For 7 crystals of space group Cmmm we collect here the band gap and bulk modulus, obtained from calculations with PBE in Quantum ESPRESSO.

| crystal | band gap (eV) | bulk modulus (GPa) |
|---|---|---|
| BaSrAl8 | 0.000 | 52.5 |
| GePbO4 | 0.000 | 153.7 |
| Al3Cu | 0.000 | 95.5 |
| TiSnO4 | 1.642 | 190.5 |
| MgZnO2 | 2.026 | 112.3 |
| ScTaO4 | 2.646 | 187.6 |
| Al3InN4 | 2.908 | 222.0 |

Of the crystals in the table, Al3InN4 has the highest bulk modulus, at 222.0 GPa, and BaSrAl8 the lowest, at 52.5 GPa. As a rule, crystals with a larger band gap also tend to have a higher bulk modulus, though the tendency is not strict. One exception is MgZnO2: its band gap of 2.026 eV is larger than that of GePbO4 (0.000 eV), but its bulk modulus, 112.3 GPa, is lower than the 153.7 GPa of GePbO4.